### Calculated effective hole mass, Grüneisen parameter and minimum direct gap of crystals that contain tin

Calculations with PBEsol in VASP 6.6.1 were carried out for 15 crystals that contain tin. The table gives the resulting effective hole mass, Grüneisen parameter and minimum direct gap.

```json
[
  {"crystal": "HfPdSn (half-Heusler)", "hole mass (mₑ)": 0.51, "Grüneisen parameter at 300 K": 1.648, "minimum direct gap (eV)": 1.28},
  {"crystal": "Hf3SnO8 (Immm)", "hole mass (mₑ)": 1.83, "Grüneisen parameter at 300 K": 0.671, "minimum direct gap (eV)": 2.66},
  {"crystal": "GeSnO4 (I4_1md)", "hole mass (mₑ)": 1.35, "Grüneisen parameter at 300 K": 1.161, "minimum direct gap (eV)": 1.04},
  {"crystal": "Si3SnC4 (P-43m)", "hole mass (mₑ)": 0.60, "Grüneisen parameter at 300 K": 0.774, "minimum direct gap (eV)": 1.77},
  {"crystal": "Si3SnO8 (Pmmm)", "hole mass (mₑ)": 1.36, "Grüneisen parameter at 300 K": 1.259, "minimum direct gap (eV)": 3.04},
  {"crystal": "SnSiO4 (I4_1/amd)", "hole mass (mₑ)": 2.42, "Grüneisen parameter at 300 K": 0.944, "minimum direct gap (eV)": 2.24},
  {"crystal": "GeSn3O8 (Immm)", "hole mass (mₑ)": 1.37, "Grüneisen parameter at 300 K": 0.955, "minimum direct gap (eV)": 0.89},
  {"crystal": "SnS2 (Fd-3m)", "hole mass (mₑ)": 0.81, "Grüneisen parameter at 300 K": 0.679, "minimum direct gap (eV)": 1.17},
  {"crystal": "Mg2SnS3 (P-3m1)", "hole mass (mₑ)": 0.43, "Grüneisen parameter at 300 K": 1.854, "minimum direct gap (eV)": 1.35},
  {"crystal": "HfSnS4 (I-4)", "hole mass (mₑ)": 0.99, "Grüneisen parameter at 300 K": 0.453, "minimum direct gap (eV)": 1.64},
  {"crystal": "Si2SnPbO8 (Cmmm)", "hole mass (mₑ)": 1.42, "Grüneisen parameter at 300 K": 1.194, "minimum direct gap (eV)": 0.90},
  {"crystal": "ZnSnP2 (I-42d)", "hole mass (mₑ)": 0.14, "Grüneisen parameter at 300 K": 0.678, "minimum direct gap (eV)": 0.82},
  {"crystal": "PtSnO4 (P2/m)", "hole mass (mₑ)": 1.93, "Grüneisen parameter at 300 K": 1.222, "minimum direct gap (eV)": 0.87},
  {"crystal": "HfSi2SnO8 (Cmmm)", "hole mass (mₑ)": 1.50, "Grüneisen parameter at 300 K": 1.101, "minimum direct gap (eV)": 2.78},
  {"crystal": "TiSnS4 (I-4)", "hole mass (mₑ)": 0.77, "Grüneisen parameter at 300 K": 0.531, "minimum direct gap (eV)": 1.22}
]
```

The Grüneisen parameter ranges from 0.453 for HfSnS4 to 1.854 for Mg2SnS3. No clear relation between the effective hole mass and the Grüneisen parameter can be seen in this table.